# A table of crystals of space group P3m1 that contain sulfur with their Young's modulus, effective electron mass and Poisson's ratio

In this exercise we look at 6 crystals of space group P3m1 that contain sulfur. For each one, the Young's modulus, effective electron mass and Poisson's ratio were calculated with r2SCAN, using GPAW.

```
crystal     Young's modulus (GPa)  electron mass (mₑ)  Poisson's ratio
Zn2Hg2SeS3                  57.47               0.090           0.3440
Cd3TeSeS                    41.77               0.102           0.3600
Pb3TeSeS                    71.10               0.154           0.2604
ZnHgSeS                     55.19               0.081           0.3485
ZnCdSeS                     59.25               0.140           0.3426
MgSnPbS3                    84.95               0.309           0.2806
```

Here the two properties run against each other: where the Poisson's ratio is higher, the Young's modulus is usually lower. An exception appears with MgSnPbS3 and Pb3TeSeS. Although MgSnPbS3 has the higher Poisson's ratio (0.2806 against 0.2604), its Young's modulus of 84.95 GPa is higher than the 71.10 GPa of Pb3TeSeS. Of all the crystals listed, Cd3TeSeS has the highest Poisson's ratio, 0.3600, while Pb3TeSeS has the lowest, 0.2604. If we pick out the 3 crystals that contain zinc, their mean Poisson's ratio is 0.3450, compared with 0.3003 for the remaining ones.